### The longitudinal speed of sound, Poisson's ratio, lattice parameter a and estimated Vickers hardness of crystals of space group P-43m

The table below listed the longitudinal speed of sound, Poisson's ratio, lattice parameter a and estimated Vickers hardness of 7 crystals of space group P-43m, all calculated with PBE+D3(BJ) in CP2K.

| crystal | longitudinal speed of sound (km/s) | Poisson's ratio | a (Å) | estimated Vickers hardness (GPa) |
|---|---|---|---|---|
| B4PN3 | 13.9 | 0.13 | 3.88 | 41.1 |
| GeSn4C3 | 5.2 | 0.23 | 5.36 | 8.9 |
| Ga4As3P | 5.2 | 0.23 | 5.64 | 6.9 |
| Al4SbP3 | 6.6 | 0.27 | 5.62 | 6.3 |
| Al4Sb3As | 4.9 | 0.26 | 6.04 | 4.9 |
| In4AsP3 | 4.6 | 0.30 | 5.97 | 4.5 |
| In4SbP3 | 4.3 | 0.30 | 6.07 | 4.0 |

The highest estimated Vickers hardness in the table belonged to B4PN3, at 41.1 GPa, while In4SbP3 had the lowest estimated Vickers hardness, at 4.0 GPa. Crystals with a higher Poisson's ratio mostly had a lower estimated Vickers hardness, though the tendency was not strict. For Al4SbP3 compared with Al4Sb3As, the tendency was reversed. The Poisson's ratio was 0.27 against 0.26, while the estimated Vickers hardness was 6.3 GPa against 4.9 GPa, so Al4SbP3 had the higher Poisson's ratio and still the higher estimated Vickers hardness.